## Shear modulus and mean nearest-neighbour distance of crystals of space group Pm that contain arsenic

This entry holds the shear modulus and mean nearest-neighbour distance of 6 crystals of space group Pm that contain arsenic, as calculated with SevenNet-l3i5 in SevenNet 0.13.0.

```
crystal        shear modulus (GPa)  mean nearest-neighbour distance (Å)
Al5GaSb5As                   17.91                                2.634
Al2GaInSb2As2                21.58                                2.569
AlGa2BAs2N2                  25.62                                1.884
In8As3P5                     28.38                                2.596
TaWMo2As2P2                  67.99                                2.475
Al3As3N8                     72.04                                1.816
```

Crystals with a higher shear modulus tend to have a smaller mean nearest-neighbour distance, though not in every case. Compare In8As3P5 and Al2GaInSb2As2: shear modulus 28.38 GPa and 21.58 GPa, mean nearest-neighbour distance 2.596 Å and 2.569 Å. Here the crystal with the higher shear modulus has the larger mean nearest-neighbour distance, against the trend.